This table holds calculated volume per atom, density and formation energy for 9 crystals of four elements. The method was SOGGA, run in VASP 6.6.1.

```
crystal      structure  volume per atom (Å³)  density (g/cm³)  formation energy (eV/atom)
LaYV2O8            I-4                 12.32             5.14                     -3.0207
Ba2ScBiO6          R-3                 14.46             7.17                     -2.5137
AlWSe2S2          Cmmm                 19.85             6.03                     -0.4387
Zr4Ti4CdAg3       I4mm                 18.62             7.38                     -0.0711
Cu2HgSiTe4      Pmn2_1                 26.95             6.67                     -0.0549
Ti6AlSnC2        Fm-3m                 14.41             5.27                     -0.6697
In3AgAs2Se2      P-4m2                 27.50             5.74                     -0.2320
Cu2HgSiO4       Pmn2_1                 11.71             7.44                     -1.2023
In3AgSb2Se2      P-4m2                 30.53             5.80                     -0.1440
```

- The formation energy ranges from -3.0207 eV/atom for LaYV2O8 to -0.0549 eV/atom for Cu2HgSiTe4.
- The formation energy tends to follow the volume per atom. It is mostly higher where the volume per atom is larger.
- In3AgAs2Se2 and Zr4Ti4CdAg3 break the tendency. With 27.50 Å³, the volume per atom of In3AgAs2Se2 is larger than the 18.62 Å³ of Zr4Ti4CdAg3. Its formation energy, -0.2320 eV/atom, is lower than the -0.0711 eV/atom of Zr4Ti4CdAg3.